We ran PBEsol calculations in the unnamed code for 9 crystals that contain sulfur and report their maximum zone-centre phonon frequency without LO shift and birefringence in the following table.

| crystal | structure | max. phonon at Γ, no LO shift (cm⁻¹) | birefringence, extraordinary less ordinary index |
|---|---|---|---|
| CdS | zinc blende | 232.6 | 0.0000 |
| La2S3 | P-3m1 | 266.6 | -0.0211 |
| ZnS | wurtzite | 336.9 | 0.0258 |
| ZnS | P6_3mc | 337.5 | 0.0128 |
| MgZnS2 | R3m | 388.4 | -0.0448 |
| AlAgS2 | P6_3/mmc | 490.3 | 0.2544 |
| SiS2 | P3_221 | 534.2 | 0.1680 |
| SiS2 | I-42d | 540.9 | 0.0259 |
| CuCSN | R3m | 2161.6 | 0.5785 |

The maximum zone-centre phonon frequency without LO shift ranges from 232.6 cm⁻¹ for CdS to 2161.6 cm⁻¹ for CuCSN. The birefringence and the maximum zone-centre phonon frequency without LO shift broadly follow each other in this table: where one is higher, the other is mostly higher. An example that does not fit is CdS, whose birefringence (0.0000) is higher than that of MgZnS2 (-0.0448), although its maximum zone-centre phonon frequency without LO shift (232.6 cm⁻¹) is lower than that of MgZnS2 (388.4 cm⁻¹).